## Calculated work function, net spin moment per atom and density of states near the Fermi level for films that contain cobalt

The table lists the work function, net spin moment per atom and density of states near the Fermi level of 9 films that contain cobalt, all calculated with LDA in SIESTA. The calculations start from crystal structures that PBEsol has already relaxed.

| crystal | crystal structure | film | work function (eV) | net moment per atom (μB) | DOS within 0.2 eV of the Fermi level (states/eV per atom) |
|---|---|---|---|---|---|
| Al2CoAg(110) | P4/mmm | 8.1 Å | 4.7 | 0.000 | 0.496 |
| CoMoSi(110) | half-Heusler | 3.9 Å | 4.7 | 0.001 | 1.205 |
| Al3Co(11-20) | R-3m | 7.0 Å | 4.1 | 0.181 | 0.750 |
| Ba2CoAg2Se2O2(100) | I4/mmm | 4.0 Å | 2.7 | 0.307 | 0.539 |
| Co2NiCu2(001) | Immm | 12.4 Å | 4.1 | 0.731 | 1.292 |
| AlCo2Rh(110) | Pmmm | 8.4 Å | 5.0 | 0.750 | 1.316 |
| CoNi2Pt3(110) | P4/mmm | 3.8 Å | 5.6 | 0.802 | 1.605 |
| Co2PdPt(001) | – | 9 Å, Pd at the surface | 5.0 | 1.101 | 1.364 |
| CoPt(001) | – | 9 Å, Pt at the surface | 5.4 | 1.131 | 1.331 |

- The net spin moment per atom and the density of states near the Fermi level mostly go up together in this table.
- The tendency fails for Ba2CoAg2Se2O2(100) against CoMoSi(110): the net spin moment per atom of Ba2CoAg2Se2O2(100) is larger (0.307 μB versus 0.001 μB), and still its density of states near the Fermi level is lower (0.539 states/eV per atom versus 1.205 states/eV per atom).
- Splitting the table, we find a mean net spin moment per atom of 1.011 μB among the 3 crystals that contain platinum and 0.328 μB among the remaining ones.
- The net spin moment per atom is largest for CoPt(001) and smallest for Al2CoAg(110): 1.131 μB against 0.000 μB.